Below are 6 crystals of space group P4/nmm that contain oxygen with their band gaps, as calculated in FLEUR MaX-R8.1 with PBEsol. The structures used here come from an earlier relaxation with PBE. The mean atomic mass is simply derived from the formula, so it does not depend on the calculations.

<table>
<tr><th>crystal</th><th>band gap (eV)</th><th>mean atomic mass (u)</th></tr>
<tr><td>LaZnSbO</td><td>0.000</td><td>86</td></tr>
<tr><td>CuBiTeO</td><td>0.000</td><td>104</td></tr>
<tr><td>YClO</td><td>4.992</td><td>47</td></tr>
<tr><td>LaClO</td><td>3.984</td><td>63</td></tr>
<tr><td>LaMnSbO</td><td>0.000</td><td>83</td></tr>
<tr><td>ScClO</td><td>4.039</td><td>32</td></tr>
</table>

The band gap shows no steady trend as we step down the group: ScClO 4.039 eV, YClO 4.992 eV, LaClO 3.984 eV. On the whole, the band gap and the mean atomic mass move in opposite directions: a larger band gap tends to come with a lower mean atomic mass. YClO and ScClO do not follow this. The band gap of YClO is larger (4.992 eV versus 4.039 eV), but its mean atomic mass of 47 u is higher than the 32 u of ScClO.